**Calculated distance to the site's neighbours and substitution energy for point defects in crystals that contain cobalt**

Listed below are the distance to the site's neighbours and substitution energy of 18 point defects in crystals that contain cobalt. All values were calculated with SevenNet-0 using SevenNet.

| crystal | crystal structure | defect | mean distance to neighbours (Å) | substitution energy (eV) |
|---|---|---|---|---|
| HfCoNiSi2 | C2/m | Ga-doped, cell of 30 atoms | 2.327 | 1.124 |
| CoNi3Si8 | Cmmm | Mn-doped, cell of 24 atoms | 2.341 | 0.042 |
| Co2NiSi6 | P-3m1 | Zn-doped, cell of 36 atoms | 2.428 | 0.415 |
| Co3NiSi8 | I4/mmm | Cu-doped, cell of 48 atoms | 2.432 | 1.330 |
| ZrCo2 | cubic Laves | Al-doped, cell of 24 atoms | 2.441 | -0.708 |
| Co9S8 | Fm-3m | Cu-doped, cell of 34 atoms | 2.443 | 1.028 |
| VCoNiSi3 | R3m | Ta-doped, cell of 24 atoms | 2.456 | -0.184 |
| CoNiB | Ima2 | Fe-doped, cell of 24 atoms | 2.465 | -0.110 |
| CoSi2 | fluorite | Fe-doped, cell of 48 atoms | 2.495 | -0.138 |
| FeCo2Si | Heusler | Ru-doped, cell of 32 atoms | 2.505 | 0.174 |
| GaCo | CsCl type | Cu-doped, cell of 32 atoms | 2.519 | 0.903 |
| Al4Co3Rh | Im-3m | Fe-doped, cell of 32 atoms | 2.535 | 1.204 |
| Fe9Co7 | Pm-3m | Pt-doped, cell of 32 atoms | 2.557 | 0.264 |
| FeCo | CsCl type | Sn-doped, cell of 32 atoms | 2.567 | 0.936 |
| Fe4CoNi2Pt | P4/mmm | B-doped, cell of 32 atoms | 2.596 | 2.123 |
| NbCo6Mo | P-6m2 | Au-doped, cell of 24 atoms | 2.651 | 1.091 |
| CoGe | P2_13 | Pt-doped, cell of 32 atoms | 2.747 | 0.149 |
| CoNiRuGe6 | P3m1 | In-doped, cell of 36 atoms | 2.879 | -0.080 |

The substitution energy and the distance to the site's neighbours do not appear to be related in any clear way here.

The defects are neutral, and their energies refer to atoms exchanged with the pure elements.